We calculated the density and volume per atom for 12 crystals that contain barium, using PBEsol in the unnamed code, and collected the results in the table that follows. The mean atomic mass column is different from the others, since it comes straight from the formula rather than from any calculation.

| crystal | structure | mean atomic mass (u) | density (g/cm³) | volume per atom (Å³) |
|---|---|---|---|---|
| BaNiF6 | R-3m | 39 | 4.82 | 13.3 |
| BaFeO3 | cubic perovskite | 48 | 6.83 | 11.7 |
| BaMgPF | P4/nmm | 53 | 4.08 | 21.5 |
| Ba2CuHgO4 | P4/mmm | 75 | 7.06 | 17.7 |
| BaMgSbF | P4/nmm | 76 | 4.98 | 25.2 |
| BaO | CsCl type | 77 | 7.25 | 17.6 |
| BaPdS2 | Cmcm | 77 | 5.17 | 24.7 |
| BaS | WC type | 85 | 4.50 | 31.2 |
| BaS | P4/nmm | 85 | 5.18 | 27.2 |
| BaZnSbF | P4/nmm | 86 | 6.13 | 23.2 |
| BaAg2SnSe4 | I222 | 98 | 6.01 | 27.2 |
| Ba2S | R-3m | 102 | 4.00 | 42.4 |

Of all the crystals here, the volume per atom is largest for Ba2S (42.4 Å³) and smallest for BaFeO3 (11.7 Å³). Looking across the table, a higher mean atomic mass tends to come with a larger volume per atom. An exception is BaO: its mean atomic mass is higher than that of BaMgPF (77 u against 53 u), yet its volume per atom is smaller (17.6 Å³ against 21.5 Å³).